## The formation energy and mean nearest-neighbour distance of crystals of space group F-43m

In this example, GPAW and PBE were used to calculate the formation energy and mean nearest-neighbour distance for 12 crystals of space group F-43m, and the results are collected in the table below. Unlike the other columns, the mean atomic mass comes from the formula alone, not from the calculations.

<table>
<tr><th>crystal</th><th>mean atomic mass (u)</th><th>formation energy (eV/atom)</th><th>mean nearest-neighbour distance (Å)</th></tr>
<tr><td>LiHf4CuS8</td><td>74.4</td><td>-1.44</td><td>2.404</td></tr>
<tr><td>SrMgFeH6</td><td>19.3</td><td>-0.33</td><td>1.795</td></tr>
<tr><td>CuPdPtSn</td><td>120.9</td><td>-0.35</td><td>2.748</td></tr>
<tr><td>CdZnS2</td><td>60.5</td><td>-0.71</td><td>2.423</td></tr>
<tr><td>GaAlAs2</td><td>61.6</td><td>-0.41</td><td>2.487</td></tr>
<tr><td>SiCO4</td><td>17.3</td><td>-1.59</td><td>1.413</td></tr>
<tr><td>CaGa5</td><td>64.8</td><td>-0.19</td><td>2.957</td></tr>
<tr><td>K2CaZrO4</td><td>34.2</td><td>-2.28</td><td>2.478</td></tr>
<tr><td>LiZr4CuS8</td><td>49.4</td><td>-1.48</td><td>2.412</td></tr>
<tr><td>MnNiRhSi</td><td>61.2</td><td>-0.39</td><td>2.543</td></tr>
<tr><td>BaSrScTaO6</td><td>54.7</td><td>-3.16</td><td>2.198</td></tr>
<tr><td>KLaMgMoO6</td><td>39.4</td><td>-2.47</td><td>2.110</td></tr>
</table>

Among these crystals, CaGa5 has the largest mean nearest-neighbour distance (2.957 Å). The smallest value, 1.413 Å, is found for SiCO4. One trend stands out: when the mean nearest-neighbour distance is larger, the mean atomic mass is in most cases higher too. Looking closely, K2CaZrO4 and LiHf4CuS8 do not fit the pattern. The mean nearest-neighbour distance is 2.478 Å for K2CaZrO4 and 2.404 Å for LiHf4CuS8, while the mean atomic mass is 34.2 u for K2CaZrO4 and 74.4 u for LiHf4CuS8, so the mean atomic mass of K2CaZrO4 is lower.